Crystals that contain silicon, with calculated mean nearest-neighbour distance and density

This table gives the mean nearest-neighbour distance and density of 14 crystals that contain silicon. The values come from PET-OMat-S calculations run in UPET 0.3.1. The mean atomic mass follows directly from the formula of each crystal.

```
crystal,mean atomic mass (u),mean nearest-neighbour distance (Å),density (g/cm³)
Li6Si2B (P-62m),12.07,2.459,1.528
Si7C (P-4m2),26.08,2.226,2.465
Si5Ge3 (Cmm2),44.79,2.395,3.455
Li2Al2SiGe3O12 (P1),25.29,1.765,3.894
ZrSi3O8 (C2/m),25.29,1.822,4.580
TaSi3Ge4 (P-43m),69.47,2.462,4.958
VSi2SnC2 (P3m1),41.64,2.050,4.972
SiSnC (Cm),52.94,2.095,5.153
Zr2SiGe (Pmn2_1),70.79,2.655,6.399
ZrHfNi2Si4 (Pm),62.43,2.464,7.224
Co2NiSiGe (P3m1),55.45,2.351,7.438
TaCo4Ni3Si4 (Pm),58.76,2.341,8.374
W3MoSi8 (C2/m),72.68,2.608,8.840
Hf3Si2Ge4 (C222),98.02,2.708,9.348
```

The largest value of the density is 9.348 g/cm³, for Hf3Si2Ge4. The smallest is 1.528 g/cm³, for Li6Si2B. The density mostly rises with the mean atomic mass. Crystals with a higher mean atomic mass usually show a higher density. Against the trend, the density of TaSi3Ge4 is lower than that of Co2NiSiGe, at 4.958 g/cm³ against 7.438 g/cm³. This holds although the mean atomic mass of TaSi3Ge4 is higher, at 69.47 u against 55.45 u. TaSi3Ge4 is less dense than Co2NiSiGe. Its atoms are heavier. Each atom of TaSi3Ge4 occupies 23.27 Å³, each atom of Co2NiSiGe only 12.38 Å³. That difference in volume explains the density fully. The 3 crystals that contain nickel have a mean density of 7.679 g/cm³. The other crystals have a mean of 5.054 g/cm³. These calculations do not tell whether each crystal can be made. A few of them have only been described on paper.